# Log entry: density of states near the Fermi level, volume per atom and Fermi velocity of crystals that contain tantalum

Table of density of states near the Fermi level, volume per atom and Fermi velocity for 7 crystals that contain tantalum. The calculations were done in VASP 6.6.1 with LAK. The mean atomic mass is not a calculated result. It follows directly from the formula.

```
crystal	DOS within 0.2 eV of the Fermi level (states/eV per atom)	mean atomic mass (u)	volume per atom (Å³)	mean Fermi velocity (×10⁵ m/s)
TaW2 (Fmmm)	0.47	182.88	16.930	6.9
HfTaSi2 (Pmmm)	0.45	103.90	16.822	6.5
Ta3Mo (Fm-3m)	1.11	159.70	18.168	5.7
Ta3Nb (Fm-3m)	1.35	158.94	18.994	5.4
TaRh3 (Cu3Au type)	0.51	122.42	15.126	5.3
TaRu3 (Cu3Au type)	1.10	121.04	15.146	4.8
HfTaSiC (R3m)	0.63	99.88	14.953	4.2
```

Mean atomic mass and volume per atom tend to go up together here: where the mean atomic mass is higher, the volume per atom is mostly larger as well. TaW2 and Ta3Nb don't fit this. The mean atomic mass of TaW2 is higher (182.88 u vs. 158.94 u), but its volume per atom of 16.930 Å³ is smaller than the 18.994 Å³ of Ta3Nb. Ta3Nb comes out with the largest volume per atom, 18.994 Å³. The smallest volume per atom belongs to HfTaSiC, at 14.953 Å³.